Below are formation energy and maximum zone-centre phonon frequency without LO shift of 9 crystals that contain copper, calculated with LDA using GPAW 26.7.0.

```
crystal	structure	formation energy (eV/atom)	max. phonon at Γ, no LO shift (cm⁻¹)
AlInCu2O4	C2/m	-1.7949	742
Cu3AgO2	Cmce	-0.4177	691
Li2CuAs	Heusler	-0.3386	404
Al2CuIr	P-6m2	-0.3588	359
Al2CuPt	P-6m2	-0.4406	350
Ti2CuRu	P4/mmm	-0.3926	328
NbAlCu2	Heusler	-0.0822	276
TiCu2Pt	Heusler	-0.3407	252
CuAgSn	I4/mmm	0.0163	189
```

- The highest formation energy belongs to CuAgSn (0.0163 eV/atom) and the lowest to AlInCu2O4 (-1.7949 eV/atom).
- Crystals with a higher formation energy mostly have a lower maximum zone-centre phonon frequency without LO shift.
- Li2CuAs breaks the pattern relative to Ti2CuRu, with a higher formation energy (-0.3386 eV/atom vs -0.3926 eV/atom) but a higher maximum zone-centre phonon frequency without LO shift (404 cm⁻¹ vs 328 cm⁻¹).